This table gives density of states near the Fermi level and formation energy for 8 crystals that contain niobium. The values are not measured. They were calculated with r2SCAN, using GPAW. The mean atomic mass follows from the chemical formula alone, so it is not a calculated result.

```
crystal	structure	DOS within 0.2 eV of the Fermi level (states/eV per atom)	mean atomic mass (u)	formation energy (eV/atom)
Nb5W3	Cmm2	0.89	127.0	-0.02
HfNbW2Mo2	Imm2	0.50	138.5	-0.06
NbMo3N4	P2/m	0.47	54.6	-0.66
NbWAs2P2	Cm	0.44	81.4	-0.43
HfTaNb2N4	P2/m	0.38	75.2	-1.29
Zr2TaNb2N5	Imm2	0.38	61.9	-1.43
Nb2AlCN2	I4mm	0.27	42.1	-0.96
SrCaHfNbO6	F-43m	0.23	49.5	-3.26
```

The highest density of states near the Fermi level in the table belongs to Nb5W3 (0.89 states/eV per atom), and the lowest to SrCaHfNbO6 (0.23 states/eV per atom). Crystals with a higher density of states near the Fermi level mostly have a higher formation energy as well. This is a tendency, not a strict rule. The tendency does not hold for Zr2TaNb2N5 and Nb2AlCN2. For Zr2TaNb2N5, the density of states near the Fermi level is 0.38 states/eV per atom and the formation energy is -1.43 eV/atom. For Nb2AlCN2, they are 0.27 states/eV per atom and -0.96 eV/atom. So Zr2TaNb2N5 has the higher density of states near the Fermi level but the lower formation energy. Split the table in two groups. The 3 crystals that contain tungsten have a mean density of states near the Fermi level of 0.61 states/eV per atom, and all others have a mean of 0.35 states/eV per atom.